**Results for films with (100) faces that contain oxygen: electron affinity, minimum direct gap and mean nearest-neighbour distance**

The table below lists the electron affinity, minimum direct gap and mean nearest-neighbour distance of 6 films with (100) faces that contain oxygen. All values were calculated with PBEsol in SIESTA.

\begin{tabular}{lrrrrr}
\hline
crystal & crystal structure & film & electron affinity (eV) & minimum direct gap (eV) & mean nearest-neighbour distance (Å) \\
\hline
CsCuO(100) & Cmcm & 8.9 Å & 1.24 & 1.0 & 2.21 \\
SnO2(100) & Pbcn & 4.8 Å & 6.61 & 1.0 & 2.00 \\
TiO2(100) & P4\_2/mnm & 9.2 Å & 5.19 & 2.4 & 1.85 \\
Si2SO3(100) & – & 8 Å, S at the surface & 3.66 & 1.4 & 1.83 \\
ZrO2(100) & P4\_2/mnm & 9.8 Å & 3.60 & 3.8 & 2.01 \\
TiSiO4(100) & Cmmm & 9.4 Å & 6.85 & 0.7 & 1.78 \\
\hline
\end{tabular}

Among these crystals, CsCuO(100) reaches the largest mean nearest-neighbour distance. The crystal with the smallest mean nearest-neighbour distance is TiSiO4(100). On the whole, the crystals with the larger mean nearest-neighbour distance are those with the smaller electron affinity. The tendency does not hold for SnO2(100) and Si2SO3(100). Although the mean nearest-neighbour distance is larger for SnO2(100), at 2.00 Å compared with 1.83 Å, its electron affinity of 6.61 eV is larger than the 3.66 eV of Si2SO3(100). Similar mean nearest-neighbour distances need not mean similar electron affinities. For SnO2(100) and ZrO2(100) the mean nearest-neighbour distance is 2.00 Å and 2.01 Å, while the electron affinity is 6.61 eV and 3.60 eV.